# Debye temperature, Poisson's ratio and elastic constant C33 across crystals of space group P6/mmm

For each of 10 crystals of space group P6/mmm, the table shows the Debye temperature, Poisson's ratio and elastic constant C33. These are calculated values (PET-OMAD-S, UPET).

\begin{tabular}{lrrr}
\hline
crystal & elastic Debye temperature (K) & Poisson's ratio & C33 (GPa) \\
\hline
ScBe5 & 950.2 & 0.14 & 244.8 \\
ZnBe5 & 805.0 & 0.17 & 279.1 \\
NbMoB4 & 785.1 & 0.23 & 377.9 \\
Hf3TiB8 & 720.6 & 0.14 & 363.1 \\
HfBe5 & 622.5 & 0.16 & 256.7 \\
YZn5 & 347.4 & 0.26 & 167.4 \\
SrZn2Cu3 & 289.4 & 0.31 & 148.9 \\
Sn & 215.6 & 0.28 & 162.8 \\
SrIn2 & 175.7 & 0.26 & 21.5 \\
Na2Tl & 135.5 & 0.30 & 39.2 \\
\hline
\end{tabular}

The mean Poisson's ratio is 0.16 among the 3 crystals that contain beryllium and 0.25 among the others. The Poisson's ratio mostly goes down as the Debye temperature goes up. Compare ZnBe5 and Hf3TiB8. The Debye temperature is 805.0 K for ZnBe5 and 720.6 K for Hf3TiB8, so ZnBe5 has the higher Debye temperature. Still, its Poisson's ratio of 0.17 is higher than the 0.14 of Hf3TiB8.